The table below lists electron affinity and mean nearest-neighbour distance for 9 films with (110) faces that contain fluorine. All values were calculated with r2SCAN in VASP.

```
crystal         crystal structure    film  electron affinity (eV)  mean nearest-neighbour distance (Å)
CsKF2(110)                 P4/mmm   5.7 Å                   0.357                                2.698
SrF2(110)                fluorite  12.2 Å                   0.481                                2.460
RbNaF2(110)                P4/mmm  10.6 Å                   0.485                                2.450
NaF(110)                rock salt  11.3 Å                   0.745                                2.253
Cs2PtF6(110)                Fm-3m  12.7 Å                   4.023                                2.209
Rb2NaCoF6(110)              Fm-3m   6.1 Å                   5.242                                2.114
Rb2SiF6(110)                Fm-3m   8.9 Å                   0.886                                1.968
ZnF2(110)                  rutile   6.8 Å                   4.696                                1.967
LiF(110)                rock salt   7.2 Å                   0.582                                1.915
```

CsKF2(110) comes out with the largest mean nearest-neighbour distance, 2.698 Å. At the other end is LiF(110), with 1.915 Å. Mean nearest-neighbour distance and electron affinity mostly move in opposite directions. Where the mean nearest-neighbour distance is larger, the electron affinity is usually smaller. Cs2PtF6(110) is one case that doesn't fit. Its mean nearest-neighbour distance of 2.209 Å is larger than the 1.915 Å of LiF(110). Its electron affinity of 4.023 eV is larger than the 0.582 eV of LiF(110).